### Table of maximum gap near the Fermi level and outward shift of the neighbours for oxygen vacancies in crystals that contain oxygen

The table below lists the maximum gap near the Fermi level and outward shift of the neighbours of 8 oxygen vacancies in crystals that contain oxygen, all calculated with PBEsol in Quantum ESPRESSO 7.5.

```
crystal    crystal structure                                                     defect  max. gap near the Fermi level (eV)  mean outward shift of neighbours (Å)
LiAlO2                  R-3m                                O vacancy, cell of 27 atoms                                4.07                                   0.0
Rb2KTaO8               I-42m                  O vacancy (site 2 of 2), cell of 23 atoms                                3.17                                  −1.0
ZrHfSi2O8                I-4                  O vacancy (site 1 of 2), cell of 23 atoms                                2.30                                  −0.2
AlGaIn2O6                 R3        O vacancy (next to 1 Al and 1 Ga), cell of 39 atoms                                1.38                                   0.1
Na3ClO                 Pm-3m                                O vacancy, cell of 34 atoms                                1.16                                   0.1
Hf2TiSnO8               Immm  O vacancy (next to 1 Hf, 1 Sn and 1 Ti), cell of 23 atoms                                1.12                                   0.0
MgZn2CdO4               P3m1                 O vacancy (next to 4 Zn), cell of 31 atoms                                0.48                                  −0.1
ZnPt3O6                 Cmmm                  O vacancy (4-fold site), cell of 29 atoms                                0.20                                   0.0
```

The largest maximum gap near the Fermi level belongs to the O vacancy in LiAlO2 (4.07 eV). The smallest maximum gap near the Fermi level belongs to the O vacancy in ZnPt3O6 (0.20 eV). In this table the maximum gap near the Fermi level and the outward shift of the neighbours are not related in any clear way.